Crystals of two elements: Fermi velocity and density of states near the Fermi level

For 8 crystals of two elements we compute the Fermi velocity and density of states near the Fermi level with PBE, using Elk, and collect the results in the table below. We take the crystal structures from relaxations carried out beforehand with LDA. Unlike the other columns, the mean atomic mass requires no calculation, since the formula determines it.

| crystal | mean Fermi velocity (×10⁵ m/s) | DOS within 0.2 eV of the Fermi level (states/eV per atom) | mean atomic mass (u) |
|---|---|---|---|
| NbC (rock salt) | 8.270 | 0.4 | 52.5 |
| TaC (P6_3/mmc) | 6.665 | 0.4 | 96.5 |
| CoSi2 (fluorite) | 7.629 | 0.3 | 38.4 |
| AlRu (CsCl type) | 5.804 | 0.8 | 64.0 |
| TaC (rock salt) | 9.781 | 0.3 | 96.5 |
| NbRu (CsCl type) | 3.413 | 1.5 | 97.0 |
| WC (zinc blende) | 4.501 | 0.5 | 97.9 |
| TaSi (Cmmm) | 8.457 | 0.4 | 104.5 |

For the 4 crystals that contain carbon, the density of states near the Fermi level averages 0.4 states/eV per atom. The remaining crystals average 0.8 states/eV per atom. Crystals with a higher density of states near the Fermi level mostly have a lower Fermi velocity. Compare TaSi with CoSi2. The density of states near the Fermi level of TaSi is higher (0.4 states/eV per atom against 0.3 states/eV per atom), while its Fermi velocity is higher (8.457 ×10⁵ m/s against 7.629 ×10⁵ m/s).